## Formation energy, volume per atom and net spin moment per atom in crystals of space group Immm

For 9 crystals of space group Immm, the formation energy, volume per atom and net spin moment per atom given below were obtained from PBE calculations performed in VASP 6.6.1. The mean atomic mass is not a result of the calculations but follows directly from the chemical formula.

```
crystal,formation energy (eV/atom),volume per atom (Å³),mean atomic mass (u),net moment per atom (μB)
LuFe10Mo2,-0.023,13.1,71,1.4
ScAl6Fe6,-0.396,13.7,42,0.8
MnGa6Fe6,-0.154,13.8,62,1.2
HfFeSi2,-0.685,14.0,73,0.0
Hf3Mn2CrSi6,-0.637,14.5,72,0.0
Zr3Cr3Si5Sn,-0.490,15.7,57,0.0
Sc4Zr2InNi2,-0.331,20.4,66,0.0
Lu6GaNi2,-0.414,22.7,137,0.0
Y6Co2Sn,-0.346,25.3,86,0.0
```

The formation energy of LuFe10Mo2, −0.023 eV/atom, is the highest formation energy in the set. At the other end lies HfFeSi2, with −0.685 eV/atom. For the majority of entries, a larger net spin moment per atom is accompanied by a higher formation energy. ScAl6Fe6 and Sc4Zr2InNi2 run counter to this trend. The net spin moment per atom is 0.8 μB for ScAl6Fe6 and 0.0 μB for Sc4Zr2InNi2, whereas the formation energy is −0.396 eV/atom and −0.331 eV/atom, so that the formation energy of ScAl6Fe6 is lower despite its larger net spin moment per atom. The 3 crystals that contain silicon have a mean formation energy of −0.604 eV/atom, the others one of −0.277 eV/atom.